## Point defects in crystals that contain yttrium: defect formation energy and gap between filled and empty levels

Using PBE in the unnamed code, the defect formation energy and gap between filled and empty levels were calculated for 8 point defects in crystals that contain yttrium, and the results are tabulated below.

```
crystal      crystal structure                                                                  defect  defect formation energy (eV)  gap between filled and empty levels (eV)
Y2Al2GaInN6                 P1                        In-on-Y antisite (site 1 of 2), cell of 36 atoms                           3.1                                     1.949
Y3InN4                    R-3m  In vacancy, +1.2% biaxial strain in the (0001) plane, cell of 31 atoms                           4.9                                     0.000
YScInN3                   P3m1                                     Sc-on-In antisite, cell of 24 atoms                          -4.2                                     0.991
YAlGa4N6                    Cm                              Ga vacancy (site 2 of 2), cell of 35 atoms                           7.1                                     0.489
YNiO3                     Pnma                                             Y vacancy, cell of 39 atoms                          10.5                                     0.000
YSc2Al3N6                   Cm                              Al vacancy (6-fold site), cell of 23 atoms                           5.2                                     0.227
YSc4N5                    C2/m                              Sc vacancy (site 2 of 2), cell of 49 atoms                           8.9                                     0.000
YSc5In2N8                  R3m                       Sc-on-In antisite (site 2 of 2), cell of 48 atoms                          -4.4                                     0.650
```

- The defect formation energy of the Y vacancy in YNiO3 is the highest in the table, at 10.5 eV, and that of the Sc-on-In antisite in YSc5In2N8 the lowest, at -4.4 eV.
- The defect formation energy and the gap between filled and empty levels broadly run in opposite directions: crystals with a higher defect formation energy generally have a smaller gap between filled and empty levels.
- For the In-on-Y antisite in Y2Al2GaInN6 and the Sc-on-In antisite in YSc5In2N8 the order is different: the In-on-Y antisite in Y2Al2GaInN6 has the higher defect formation energy (3.1 eV versus -4.4 eV), while its gap between filled and empty levels (1.949 eV) is larger than that of the Sc-on-In antisite in YSc5In2N8 (0.650 eV).
- Of the entries, 4 contain indium. Their mean defect formation energy is -0.2 eV, compared with 7.9 eV for the others.

Only neutral defects are considered, with atoms exchanged with the pure elements.